This entry recorded the mean nearest-neighbour distance, formation energy, estimated Vickers hardness and Debye temperature of 7 crystals that contain antimony. All values were calculated at the PET-OMat-S level with UPET.

| crystal | structure | mean nearest-neighbour distance (Å) | formation energy (eV/atom) | estimated Vickers hardness (GPa) | elastic Debye temperature (K) |
|---|---|---|---|---|---|
| Ga5SbAs4 | R3m | 2.5058 | -0.273 | 5 | 297.5 |
| AlIn6Sb5As2 | R3m | 2.7435 | -0.141 | 3 | 199.5 |
| Al2Ga3Sb2As2P | Cm | 2.4949 | -0.281 | 5 | 314.5 |
| Al2GaInSb4 | P-4m2 | 2.7241 | -0.127 | 4 | 236.3 |
| AlGaIn2Sb3As | Pmm2 | 2.6698 | -0.141 | 4 | 227.0 |
| Al6Sb5P | Pmm2 | 2.5924 | -0.201 | 5 | 300.9 |
| In3SbP2 | P3m1 | 2.6417 | -0.140 | 4 | 236.7 |

The crystals with the higher formation energy generally also had the larger mean nearest-neighbour distance. Not every crystal followed this tendency. In3SbP2, with a formation energy of -0.140 eV/atom, had a higher formation energy than AlIn6Sb5As2 (-0.141 eV/atom), yet its mean nearest-neighbour distance of 2.6417 Å was smaller than the 2.7435 Å of AlIn6Sb5As2.